## Computed defect formation energy, maximum shift of a host atom and maximum gap near the Fermi level across point defects in crystals that contain selenium

I run rev-vdW-DF2 calculations in CP2K 2026.2 for 13 point defects in crystals that contain selenium, and the table shows the resulting defect formation energy, maximum shift of a host atom and maximum gap near the Fermi level.

```
crystal	crystal structure	defect	defect formation energy (eV)	max. shift of a host atom (Å)	max. gap near the Fermi level (eV)
Se	P3_121	H interstitial, +3% biaxial strain in the (0001) plane, cell of 28 atoms	0.90	0.508	0.40
Bi2SeO2	I4/mmm	H interstitial, cell of 26 atoms	0.80	0.504	0.41
GeSb2Se4	R3m	Ge vacancy, cell of 27 atoms	1.69	0.205	0.29
SnPbTeSe	R3m	Sn vacancy, cell of 27 atoms	1.72	0.199	0.48
Ge2PbTe2Se	P3m1	Ge-on-Pb antisite, cell of 24 atoms	0.51	0.197	0.63
WMoSe4	P-6m2	W-on-Se antisite (next to 3 W), cell of 24 atoms	5.74	0.165	0.45
Ge2Sb2Se5	–	Sb-on-Ge antisite, sheet, cell of 36 atoms	0.75	0.142	0.66
WMoSe3S	P3m1	Mo vacancy, cell of 23 atoms	4.84	0.070	0.31
Hf5SeS9	P3m1	Se-on-S antisite (site 9 of 9), cell of 45 atoms	0.60	0.052	0.51
W3Se2S4	P3m1	Se-on-S antisite (site 4 of 4), cell of 36 atoms	0.72	0.037	0.82
W3MoSe6S2	Cm	Se-on-S antisite (site 2 of 2), cell of 24 atoms	0.66	0.033	0.89
W2Mo2SeS7	Pm	W-on-Mo antisite (next to 5 S and 1 Se), cell of 24 atoms	0.14	0.009	0.88
WMoTe2Se2	P-6m2	W-on-Mo antisite, cell of 24 atoms	0.66	0.005	0.65
```

I see a tendency for the maximum shift of a host atom to be smaller in crystals whose maximum gap near the Fermi level is larger. The Sn vacancy in SnPbTeSe and the Mo vacancy in WMoSe3S go against this: the Sn vacancy in SnPbTeSe has the larger maximum gap near the Fermi level (0.48 eV against 0.31 eV), yet its maximum shift of a host atom is larger, 0.199 Å against 0.070 Å.

The defects are neutral, and their energies refer to atoms exchanged with the pure elements.